**Fermi velocities of crystals of two elements**

This table gives calculated Fermi velocities of 9 crystals of two elements. The calculations were done with PBE in FLEUR. The calculations start from structures that had already been relaxed with PBEsol. Mean atomic mass follows from the formula alone and is not a result of the calculations.

```
crystal               mean Fermi velocity (×10⁵ m/s)  mean atomic mass (u)
LuS (rock salt)                                 9.54                   104
Ag3Sn (Cu3Au type)                             11.76                   111
Cu2Ir (I4/mmm)                                  3.78                   106
CeS (rock salt)                                 1.35                    86
Ga2Au (antifluorite)                           11.29                   112
CoRh (P3m1)                                     3.01                    81
Al2Cu (antifluorite)                           11.40                    39
MnAu (CsCl type)                                5.95                   126
SnSb (I-4m2)                                   10.43                   120
```

The highest Fermi velocity belongs to Ag3Sn with 11.76 ×10⁵ m/s, the lowest Fermi velocity to CeS with 1.35 ×10⁵ m/s. Across these crystals, the Fermi velocity varies without a clear dependence on the mean atomic mass.